We calculated the Young's modulus, maximum zone-centre phonon frequency without LO shift, elastic constant C11 and minimum optical phonon frequency of 12 crystals of space group R3 that contain oxygen with MACE-MPA-0, running the calculations in MACE. The table gathers the results.

```
crystal      Young's modulus (GPa)  max. phonon at Γ, no LO shift (cm⁻¹)  C11 (GPa)  min. optical phonon at Γ (cm⁻¹)
HfAl2SnO6                      172                                695.72      310.6                              103
LaLuSc2O6                      147                                580.53      243.6                               77
Sc2SnPbO6                      145                                614.54      237.1                               81
Y2ScInO6                       164                                577.21      256.9                              142
Y3Sc2In3O12                    164                                619.27      256.9                              100
YAl3O6                         248                                734.99      359.4                              160
Al2In2S3O3                      54                                519.36      158.9                               37
LaRu2SbO6                       97                                489.06      224.0                               88
MnCdSn2O6                      128                                578.16      252.9                              111
Mg2CdHg3O6                      51                                510.17      103.9                               35
Li2TaOsO6                      185                                821.21      214.7                              145
GaFe3O6                        164                                543.09      253.3                              137
```

Scanning the elastic constant C11 column, you will find the largest value for YAl3O6, at 359.4 GPa, and the smallest for Mg2CdHg3O6, at 103.9 GPa. Sort the rows by Young's modulus and the elastic constant C11 mostly climbs along with it, so a higher Young's modulus usually means a higher elastic constant C11. Not every pair follows this rule. Li2TaOsO6 has a higher Young's modulus than MnCdSn2O6 (185 GPa against 128 GPa), yet its elastic constant C11 is lower: 214.7 GPa against 252.9 GPa.